Calculated with SCAN in VASP, the degree of spin polarisation near the Fermi level and net spin moment per atom of 13 crystals that contain lead are collected in the table below. All calculations start from structures previously relaxed with PBEsol. Mean atomic masses in the table follow directly from the formulas and are not results of the calculations.

<table>
<tr><th>crystal</th><th>mean atomic mass (u)</th><th>degree of spin polarisation (%)</th><th>net moment per atom (μB)</th></tr>
<tr><td>SrRu2PbO6 (Fm-3m)</td><td>59.30</td><td>89.5</td><td>0.400</td></tr>
<tr><td>VPbO3 (cubic perovskite)</td><td>61.23</td><td>99.7</td><td>0.200</td></tr>
<tr><td>TiRuPb2O6 (I4/m)</td><td>65.93</td><td>100.0</td><td>0.200</td></tr>
<tr><td>Rh2Pb2O5 (P4/mmm)</td><td>77.80</td><td>70.1</td><td>0.232</td></tr>
<tr><td>HfRuPb2O6 (I4/m)</td><td>79.00</td><td>100.0</td><td>0.200</td></tr>
<tr><td>TaRuPb2O6 (P4/mmm)</td><td>79.24</td><td>93.0</td><td>0.101</td></tr>
<tr><td>ReWPb2O6 (Fm-3m)</td><td>88.04</td><td>81.6</td><td>0.106</td></tr>
<tr><td>CrSiPb (C2)</td><td>95.76</td><td>1.2</td><td>0.979</td></tr>
<tr><td>Ir2Pb2O5 (P4/mmm)</td><td>97.65</td><td>48.0</td><td>0.182</td></tr>
<tr><td>MnCdFePb (P4mm)</td><td>107.60</td><td>36.1</td><td>1.698</td></tr>
<tr><td>HfMnSi2Pb2 (C2/m)</td><td>117.33</td><td>24.2</td><td>0.627</td></tr>
<tr><td>SrMnPbBi (I4/mmm)</td><td>139.68</td><td>29.6</td><td>1.107</td></tr>
<tr><td>HgOs4Pb (P-6m2)</td><td>194.78</td><td>16.9</td><td>0.351</td></tr>
</table>

In general, a higher mean atomic mass goes with a lower degree of spin polarisation near the Fermi level in this table. An exception is HfRuPb2O6 against SrRu2PbO6: HfRuPb2O6 has the higher mean atomic mass of the two (79.00 u against 59.30 u), yet its degree of spin polarisation near the Fermi level of 100.0 % is higher than that of SrRu2PbO6 (89.5 %). On average, the degree of spin polarisation near the Fermi level is 85.2 % for the 8 crystals that contain oxygen and 21.6 % for the rest. Nearly equal in mean atomic mass, at 95.76 u and 97.65 u, CrSiPb and Ir2Pb2O5 still differ clearly in degree of spin polarisation near the Fermi level, at 1.2 % and 48.0 %. Whether every one of these crystals can actually be made is not something these calculations can show. Some of them exist only on paper.